The following band gap, mean nearest-neighbour distance, density and formation energy values were obtained from VASP calculations with TPSS. The set comprised 7 crystals of space group R3m.

| crystal | band gap (eV) | mean nearest-neighbour distance (Å) | density (g/cm³) | formation energy (eV/atom) |
|---|---|---|---|---|
| SiC3 | 1.5 | 1.65 | 3.3 | 0.363 |
| ScAlO3 | 2.7 | 1.88 | 3.9 | −3.088 |
| SiGe3 | 0.3 | 2.44 | 4.5 | 0.025 |
| ZrHf2AsC | 0.0 | 2.47 | 10.0 | −0.716 |
| SiSn3 | 0.0 | 2.69 | 5.0 | 0.124 |
| Tl3AsSe3 | 0.6 | 2.76 | 7.4 | −0.327 |
| SiPb3 | 0.0 | 2.80 | 7.3 | 0.500 |

Of all entries, ZrHf2AsC had the highest density (10.0 g/cm³) and SiC3 the lowest (3.3 g/cm³). As a rule, where the density was higher, the mean nearest-neighbour distance was larger too.

Against the tendency, ZrHf2AsC shows a higher density than SiPb3 (10.0 g/cm³ vs. 7.3 g/cm³), while its mean nearest-neighbour distance is smaller (2.47 Å vs. 2.80 Å). For SiGe3 4.5 g/cm³, SiSn3 5.0 g/cm³, SiPb3 7.3 g/cm³, with one element moving down its group, each step gave a higher density.